The following table collects surface energy and density of states near the Fermi level for 14 films that contain tungsten. These are calculated values, obtained with PBE using GPAW.

| crystal | crystal structure | film | surface energy (J/m²) | DOS within 0.2 eV of the Fermi level (states/eV per atom) |
|---|---|---|---|---|
| TaWN2(100) | Imm2 | 8.8 Å | 2.2 | 0.37 |
| WMoC2(10-10) | P-3m1 | 7.6 Å | 2.3 | 0.40 |
| ZrWN2(11-20) | P-6m2 | 3.7 Å | 1.3 | 0.50 |
| WSi2(001) | I4/mmm | 11.7 Å | 2.5 | 0.52 |
| Cu5W(10-10) | P6_322 | 3.9 Å | 1.7 | 0.57 |
| WP2(100) | Cmc2_1 | 9.6 Å | 2.3 | 0.61 |
| W3Si4Ge2(100) | Fmm2 | 6.9 Å | 2.0 | 0.62 |
| ZrWC(11-20) | P3m1 | 7.9 Å | 2.6 | 0.72 |
| ReW4(100) | C2/m | 12.9 Å | 3.5 | 0.78 |
| W2Mo5(110) | C2/m | 8.7 Å | 3.1 | 0.89 |
| W3Mo(010) | Immm | 6.8 Å | 3.3 | 0.91 |
| TaWMo2(110) | Heusler | 6.8 Å | 3.0 | 1.11 |
| TiW(100) | P2_1/m | 8.2 Å | 2.5 | 1.26 |
| W2Mo(010) | Cmmm | 4.8 Å | 3.8 | 1.94 |

Crystals with a higher density of states near the Fermi level tend to have a higher surface energy as well. An exception is TiW(100). Its density of states near the Fermi level (1.26 states/eV per atom) is higher than that of ReW4(100) (0.78 states/eV per atom), while its surface energy (2.5 J/m²) is lower than that of ReW4(100) (3.5 J/m²). On average, the surface energy is 3.1 J/m² for the 5 crystals that contain molybdenum and 2.3 J/m² for the rest.